# Table of elastic constant C13 and volume per atom for crystals of three elements

Below, 13 crystals of three elements are listed together with their elastic constant C13 and volume per atom. All values were obtained from calculations with r2SCAN in VASP 6.6.1.

| crystal | C13 (GPa) | volume per atom (Å³) |
|---|---|---|
| SrCaTe2 (P4/mmm) | 12.7 | 35.3 |
| KNbS3 (R3m) | 27.1 | 23.9 |
| LaSnPb2 (P4/mmm) | 43.6 | 29.4 |
| GaCuO2 (R-3m) | 107.0 | 11.0 |
| AlB2As3 (P3m1) | 42.4 | 16.6 |
| Al4GaIr5 (P4/mmm) | 193.8 | 13.5 |
| Al2PN (P-4m2) | 103.5 | 14.8 |
| ThRu3B2 (P6/mmm) | 144.8 | 13.5 |
| ThRu2Ge2 (I4/mmm) | 106.5 | 18.2 |
| GaInSb2 (P3m1) | 21.3 | 32.1 |
| MgSb2O6 (P4_2/mnm) | 122.2 | 11.2 |
| Al2GaSb3 (P3m1) | 27.2 | 29.3 |
| AlTlSb2 (P-4m2) | 33.3 | 33.1 |

As a rule, crystals whose volume per atom is larger have a lower elastic constant C13. The tendency is not followed by Al4GaIr5 and GaCuO2. Although the volume per atom of Al4GaIr5 is larger (13.5 Å³ against 11.0 Å³), its elastic constant C13 is higher than that of GaCuO2 (193.8 GPa against 107.0 GPa). LaSnPb2 and KNbS3 constitute a further case that runs counter to the tendency. The volume per atom is larger for LaSnPb2, at 29.4 Å³ versus 23.9 Å³, whereas the elastic constant C13 is higher for LaSnPb2 (43.6 GPa) than for KNbS3 (27.1 GPa). The highest elastic constant C13 in the table is found for Al4GaIr5 (193.8 GPa), the lowest for SrCaTe2 (12.7 GPa).